Each row is one of 13 hydrogen interstitials in crystals that contain platinum. The columns give the density of states near the Fermi level and defect formation energy. These were calculated in VASP with PBE.

| crystal | crystal structure | defect | DOS within 0.4 eV of the Fermi level (states/eV per atom) | defect formation energy (eV) |
|---|---|---|---|---|
| NiPt3Si3Ge | Pm | H interstitial, cell of 33 atoms | 0.3 | 1.127 |
| AlPt | P2_13 | H interstitial, cell of 33 atoms | 0.1 | 0.837 |
| Ni2PdPt | Pmmm | H interstitial, cell of 33 atoms | 1.4 | 0.056 |
| VPt3 | Cu3Au type | H interstitial, cell of 33 atoms | 1.0 | 0.710 |
| Pt | fcc | H interstitial, cell of 28 atoms | 1.4 | 0.633 |
| PtSb | NiAs type | H interstitial, cell of 33 atoms | 0.5 | 1.058 |
| KYPt2P2 | Pmm2 | H interstitial, cell of 25 atoms | 0.5 | 0.276 |
| Al3Pt2 | P-3m1 | H interstitial, cell of 31 atoms | 0.2 | 0.720 |
| SrPt2 | cubic Laves | H interstitial, cell of 25 atoms | 0.5 | 0.307 |
| Pd3PtGe4 | Pm | H interstitial, cell of 33 atoms | 0.3 | 1.035 |
| MnPt3 | Cu3Au type | H interstitial, cell of 33 atoms | 0.7 | 0.459 |
| NiPt | P4/mmm | H interstitial, cell of 33 atoms | 1.4 | 0.243 |
| Ti3Pt | Pm-3n | H interstitial, cell of 33 atoms | 1.1 | −0.506 |

The density of states near the Fermi level and the defect formation energy tend to move in opposite directions. A higher density of states near the Fermi level mostly goes with a lower defect formation energy. Compare the H interstitial in VPt3 and the H interstitial in KYPt2P2. The H interstitial in VPt3 has a higher density of states near the Fermi level, 1.0 states/eV per atom against 0.5 states/eV per atom. Yet its defect formation energy is higher, 0.710 eV against 0.276 eV. All defects are neutral. Atoms are exchanged with the pure elements.